# Density of states near the Fermi level, formation energy and lattice parameter a of crystals of space group P-62m

This table brings together 15 crystals of space group P-62m and reports their density of states near the Fermi level, formation energy and lattice parameter a, which we compute with AM05 in VASP.

| crystal | DOS within 0.2 eV of the Fermi level (states/eV per atom) | formation energy (eV/atom) | a (Å) |
|---|---|---|---|
| Pt2Si | 0.19 | -0.695 | 6.476 |
| Pd2Si | 0.20 | -0.785 | 6.470 |
| Cu2Si | 0.21 | -0.078 | 6.870 |
| Sc3Al3Ga2Ni | 0.31 | -0.696 | 6.591 |
| TaMoSi | 0.35 | -0.608 | 6.887 |
| Ni2Si | 0.36 | -0.660 | 6.376 |
| Sc3Al3Ga2Ir | 0.37 | -0.791 | 6.624 |
| NbMoSi | 0.39 | -0.630 | 6.881 |
| TaP | 0.40 | -0.353 | 6.136 |
| TaAs | 0.44 | 0.080 | 6.426 |
| Ti3Pd3Si2Ge | 0.54 | -0.844 | 6.404 |
| Sc3Al3Ga2Ru | 0.54 | -0.654 | 6.600 |
| ZrRuP | 0.63 | -1.203 | 6.401 |
| Ti3Ir3Si2Ge | 0.68 | -0.910 | 6.260 |
| HfMoSi | 1.02 | -0.705 | 6.991 |

The lattice parameter a ranges from 6.136 Å for TaP to 6.991 Å for HfMoSi. The lattice parameter a varies from crystal to crystal without any evident link to the formation energy.

Replacing one element by the next in its group raises the lattice parameter a each time: Ni2Si 6.376 Å, Pd2Si 6.470 Å, Pt2Si 6.476 Å. A mean lattice parameter a of 6.920 Å characterizes the 3 crystals that contain molybdenum, while the remaining crystals average 6.470 Å. Calculations like these do not establish that every crystal here can be made. Several exist only on paper.